Table of elastic constant C13, longitudinal speed of sound and Young's modulus for a set of crystals of four elements

Calculations with SevenNet-0 in SevenNet have now been completed for 9 crystals of four elements, and the table presents the resulting elastic constant C13, longitudinal speed of sound and Young's modulus. The mean atomic mass is included for reference. It is obtained from the formula and does not depend on the calculations.

| crystal | mean atomic mass (u) | C13 (GPa) | longitudinal speed of sound (km/s) | Young's modulus (GPa) |
|---|---|---|---|---|
| Zn2SiSnO6 (R3) | 37 | 122.2 | 7.268 | 237.76 |
| Sr2HfTiO6 (P4/m) | 50 | 106.2 | 6.801 | 241.91 |
| Al5Ni3CuIr (P4mm) | 57 | 145.5 | 5.144 | 78.47 |
| ZrTiPb2O6 (P4/mmm) | 65 | 104.3 | 5.786 | 194.26 |
| Ti3Ta3Si2C4 (P3m1) | 66 | 166.8 | 6.049 | 223.52 |
| Zn2Hg2SeS3 (P3m1) | 88 | 37.2 | 3.477 | 41.12 |
| ZnCd2HgSe4 (P3m1) | 101 | 32.2 | 3.282 | 36.37 |
| HfVW2N2 (P4mm) | 104 | 206.6 | 5.451 | 251.42 |
| CdPbTeSe (R3m) | 132 | 35.3 | 2.921 | 40.06 |

Of the crystals in the table, HfVW2N2 has the highest elastic constant C13, at 206.6 GPa, and ZnCd2HgSe4 the lowest, at 32.2 GPa. In general, the higher the Young's modulus, the higher the elastic constant C13, with some exceptions.

One departure from the trend concerns Sr2HfTiO6 and Al5Ni3CuIr. With a Young's modulus of 241.91 GPa, Sr2HfTiO6 lies above Al5Ni3CuIr at 78.47 GPa, but its elastic constant C13, 106.2 GPa, is lower than that of Al5Ni3CuIr, 145.5 GPa. A distinction can be drawn between the 3 crystals that contain selenium, with a mean elastic constant C13 of 34.9 GPa, and the rest, with 141.9 GPa.